Calculated effective hole mass and band gap for crystals of space group Imm2 that contain phosphorus

All 7 crystals of space group Imm2 that contain phosphorus in the table were run with r2SCAN in VASP, and the columns give effective hole mass and band gap. Structures came from an earlier relaxation with PBEsol. These results say nothing about whether all the crystals can be made, and some of them exist only on paper.

```
crystal      hole mass (mₑ)  band gap (eV)
Ga3SbAsP                0.1          0.691
Al5As3P2                0.3          1.750
AlGa4In2P7              0.3          1.640
Al2Ga3Sb3P2             0.2          0.703
Al3AsP2                 0.3          1.792
AlGaInP3                0.3          1.823
Al3SbAsP                0.3          1.391
```

By and large, the band gap is larger for crystals whose effective hole mass is larger. Of all entries, AlGaInP3 shows the largest band gap, 1.823 eV, and Ga3SbAsP the smallest, 0.691 eV.